Below you will find 16 crystals that contain germanium, each with its bulk modulus, minimum optical phonon frequency and Young's modulus. These numbers were calculated, not measured: the method is PET-OMat-S, and the program is UPET.

| crystal | structure | bulk modulus (GPa) | min. optical phonon at Γ (cm⁻¹) | Young's modulus (GPa) |
|---|---|---|---|---|
| LaCrGe2 | Cmcm | 77 | 46 | 60 |
| Ni4PtGe3 | Pm | 139 | 69 | 65 |
| AuPdGe2 | Pmn2_1 | 98 | 41 | 66 |
| ZrPtGe2 | Pmn2_1 | 114 | 58 | 77 |
| TiCoNi2Ge4 | Pm | 117 | 79 | 85 |
| NiPt2Ge | Pmn2_1 | 172 | 60 | 92 |
| PdIrGe2 | P2_1 | 150 | 65 | 102 |
| Si7Ge8Sn | Pm | 68 | 43 | 117 |
| VNiSiGe | Pmn2_1 | 155 | 94 | 117 |
| ScNbGe2Te2 | P4mm | 79 | 88 | 126 |
| FeNiGe2 | Pmc2_1 | 131 | 111 | 162 |
| V2Pd2Si3Ge | Pm | 142 | 121 | 177 |
| Mn3Co2NiGe6 | Cmmm | 146 | -79 | 207 |
| Ti4Ir7Ge6 | Im-3m | 195 | -68 | 224 |
| ZrCo6SiGe5 | P-6m2 | 172 | -83 | 238 |
| Cd2SiGeO6 | R-3 | 197 | 89 | 247 |

In this table, the Young's modulus and the minimum optical phonon frequency are not related in any clear way. Of all the crystals in the table, V2Pd2Si3Ge has the highest minimum optical phonon frequency, 121 cm⁻¹, and ZrCo6SiGe5 has the lowest, -83 cm⁻¹. Phonon tables like this one list imaginary frequencies as negative values. Whenever one appears, the structure is not stable in this form. A word of caution: whether all of these crystals can be made is not something these calculations can show. Some of them are only on paper.